# Table of maximum zone-centre phonon frequency without LO shift and birefringence for crystals of space group R-3m

We calculate the maximum zone-centre phonon frequency without LO shift and birefringence of 9 crystals of space group R-3m with PBE, using VASP, and collect the results in the table below.

```
crystal	max. phonon at Γ, no LO shift (cm⁻¹)	birefringence, extraordinary less ordinary index
LaAgO2	549.80	-0.05
YAlN2	609.25	0.04
BaMgC2O6	1419.48	-0.20
Ca3ZnO4	524.88	-0.04
SrMgCl4	270.82	-0.01
LiAgF2	459.63	-0.25
RbNaF2	266.86	0.00
MgSiN2	752.97	-0.08
SrCN2	2021.73	0.44
```

If you sort by maximum zone-centre phonon frequency without LO shift, the birefringences come out with no clear pattern. Of all entries, SrCN2 shows the highest maximum zone-centre phonon frequency without LO shift (2021.73 cm⁻¹) and RbNaF2 the lowest (266.86 cm⁻¹). The mean maximum zone-centre phonon frequency without LO shift is 1127.98 cm⁻¹ for the 3 crystals that contain nitrogen and 581.91 cm⁻¹ for the rest.